Table of shear modulus and c-axis thermal expansion coefficient at 300 K for crystals that contain carbon

Listed here are 6 crystals that contain carbon together with their shear modulus and c-axis thermal expansion coefficient at 300 K, as calculated in VASP at the PBEsol level.

```
crystal	structure	shear modulus (GPa)	c-axis thermal expansion coefficient at 300 K (×10⁻⁶/K)
ZrHfC2	P4/mmm	180	5.4
Ta3NbC4	P4/mmm	215	4.1
WMoC2	P-3m1	243	2.7
ZrTaC2	R-3m	205	5.3
Hf2CN	P4/mmm	209	5.7
HfTaCN	P4/mmm	202	6.4
```

In terms of shear modulus, WMoC2 comes top with 243 GPa and ZrHfC2 bottom with 180 GPa. As a rule, though not always, a larger c-axis thermal expansion coefficient at 300 K comes with a lower shear modulus. The tendency does not hold for Hf2CN and ZrHfC2. Although Hf2CN has a larger c-axis thermal expansion coefficient at 300 K (5.7 ×10⁻⁶/K, against 5.4 ×10⁻⁶/K for ZrHfC2), its shear modulus of 209 GPa is higher than the 180 GPa of ZrHfC2. Averaged over the 3 crystals that contain hafnium, the shear modulus is 197 GPa, compared with 221 GPa for the others.